For 13 crystals that contain copper, the formation energy and mean nearest-neighbour distance were calculated with PET-OMAD-S using UPET, and the results are collected in the table. Unlike the other columns, the mean atomic mass did not come from the calculations. It followed directly from the formula.

```
crystal,structure,mean atomic mass (u),formation energy (eV/atom),mean nearest-neighbour distance (Å)
SrCu2Sb2,P4/nmm,91.65,-0.45,2.76
CuAu,WC type,130.26,0.02,2.68
Cu2HgSiSe4,I-42m,83.96,-0.28,2.38
CuAu2,P6_3/mmc,152.50,0.01,2.60
TaCu,CsCl type,122.25,0.19,2.67
Cu3Au3Sn5Bi,P3m1,132.01,-0.11,2.68
Al3Cu2Ag,P2/m,52.65,-0.12,2.59
Cu3Sn,Pmmn,77.34,-0.02,2.59
Al2CuGeC,P3m1,40.43,0.26,2.17
CuAgN,P6_3/mmc,61.81,0.75,2.18
CuAsS,Pnma,56.84,-0.19,2.26
Cu2HgGeTeSeS2,Cm,83.88,-0.22,2.37
Cs2Cu2Br3Cl3,Fmm2,73.90,-1.14,2.53
```

In this set, the mean nearest-neighbour distance was largest for SrCu2Sb2, with 2.76 Å, and smallest for Al2CuGeC, with 2.17 Å. A larger mean nearest-neighbour distance tended to go with a higher mean atomic mass in this set. Against this tendency, SrCu2Sb2 had a larger mean nearest-neighbour distance than CuAu2 (2.76 Å against 2.60 Å) but a mean atomic mass that was lower (91.65 u against 152.50 u). Al3Cu2Ag and Cu2HgGeTeSeS2 were a further exception: Al3Cu2Ag had the larger mean nearest-neighbour distance of the two (2.59 Å against 2.37 Å), yet its mean atomic mass was lower than that of Cu2HgGeTeSeS2 (52.65 u against 83.88 u). Although their mean nearest-neighbour distance was almost equal, at 2.60 Å for CuAu2 and 2.59 Å for Cu3Sn, the mean atomic mass differed clearly, with 152.50 u for CuAu2 and 77.34 u for Cu3Sn.

It should be kept in mind that calculations of this kind do not establish that every crystal here can be made. Some are known only on paper.